Here are 11 films with (100) faces, each with its work function and density of states near the Fermi level as calculated with RPBE in VASP 6.6.1. Relaxation of the structures was done separately, with PBEsol.

```
crystal,crystal structure,film,work function (eV),DOS within 0.2 eV of the Fermi level (states/eV per atom)
TaW(100),–,"10 Å, Ta at the surface",3.866,1.23
AlCoAg(100),I4mm,4.3 Å,3.878,1.46
MnP(100),Pnma,10.3 Å,4.689,0.70
NiCu5(100),C2/m,18.4 Å,4.639,0.47
ZrNiGe2(100),Pmn2_1,7.8 Å,3.891,0.46
Ti2Mo3(100),–,"13 Å, Ti at the surface",3.298,1.15
Mn2RuGe(100),Ama2,6.1 Å,4.434,0.95
TiVSi2(100),Immm,3.4 Å,3.544,0.95
ZrCuSiAs(100),P4/nmm,7.3 Å,4.398,0.52
Nb2C(100),Pnma,21.7 Å,3.117,0.48
Li2Sn5(100),P4/mbm,5.1 Å,3.618,0.43
```

- The work function and the density of states near the Fermi level show no clear relation in this table.
- Compare AlCoAg(100) and ZrNiGe2(100). Their work function is nearly equal, 3.878 eV and 3.891 eV, while their density of states near the Fermi level clearly differs, 1.46 states/eV per atom and 0.46 states/eV per atom.
- The work function is largest for MnP(100) (4.689 eV) and smallest for Nb2C(100) (3.117 eV).